For 7 crystals of space group R3, the degree of spin polarisation near the Fermi level, maximum atomic spin moment and density of states near the Fermi level were calculated with PBE. The calculations were performed with FLEUR, and the results are collected in the table.

\begin{tabular}{lrrr}
\hline
crystal & degree of spin polarisation (\%) & max. spin moment of an atom (μB) & DOS within 0.2 eV of the Fermi level (states/eV per atom) \\
\hline
TiIn3O6 & 19.9 & 0.137 & 0.351 \\
Co3RuSi3Ge & 51.7 & 0.300 & 0.571 \\
Mn3CoSi4 & 23.4 & 0.641 & 0.638 \\
TiAl3O6 & 100.0 & 0.767 & 0.447 \\
Fe4Co3 & 57.5 & 2.585 & 1.006 \\
Fe2RuBiO6 & 89.8 & 3.580 & 0.544 \\
FeRuBi2O6 & 76.0 & 3.684 & 0.461 \\
\hline
\end{tabular}

The maximum atomic spin moment ranges from 0.137 μB for TiIn3O6 to 3.684 μB for FeRuBi2O6. Where the degree of spin polarisation near the Fermi level is higher, the maximum atomic spin moment is mostly larger too. An exception to this trend is TiAl3O6: its degree of spin polarisation near the Fermi level is higher than that of FeRuBi2O6 (100.0 % vs 76.0 %), yet its maximum atomic spin moment is smaller (0.767 μB vs 3.684 μB). The 3 crystals that contain iron have a mean maximum atomic spin moment of 3.283 μB, whereas the mean for the remaining crystals is 0.461 μB.